The maximum atomic spin moment, mean nearest-neighbour distance and density of crystals of three elements

The maximum atomic spin moment, mean nearest-neighbour distance and density of 6 crystals of three elements are given in the table below. None of these values is measured: each was calculated with r2SCAN in VASP.

```json
[
  {"crystal": "TiCo4W (R-3m)", "max. spin moment of an atom (μB)": 1.7, "mean nearest-neighbour distance (Å)": 2.47, "density (g/cm³)": 10.458},
  {"crystal": "TaCrN2 (P3m1)", "max. spin moment of an atom (μB)": 2.2, "mean nearest-neighbour distance (Å)": 1.94, "density (g/cm³)": 9.100},
  {"crystal": "HfVF6 (Fm-3m)", "max. spin moment of an atom (μB)": 2.7, "mean nearest-neighbour distance (Å)": 2.00, "density (g/cm³)": 4.287},
  {"crystal": "FeCoNi (I4mm)", "max. spin moment of an atom (μB)": 2.9, "mean nearest-neighbour distance (Å)": 2.46, "density (g/cm³)": 8.669},
  {"crystal": "Sr2Mn2O5 (Pbam)", "max. spin moment of an atom (μB)": 3.6, "mean nearest-neighbour distance (Å)": 2.06, "density (g/cm³)": 5.306},
  {"crystal": "FePO4 (Pnma)", "max. spin moment of an atom (μB)": 4.2, "mean nearest-neighbour distance (Å)": 1.59, "density (g/cm³)": 3.789}
]
```

The mean nearest-neighbour distance is largest for TiCo4W, at 2.47 Å, and smallest for FePO4, at 1.59 Å. In most cases a higher density goes with a larger mean nearest-neighbour distance. One exception concerns TaCrN2 and Sr2Mn2O5. The density is higher for TaCrN2 (9.100 g/cm³) than for Sr2Mn2O5 (5.306 g/cm³), while the mean nearest-neighbour distance of TaCrN2, at 1.94 Å, is smaller than that of Sr2Mn2O5, at 2.06 Å.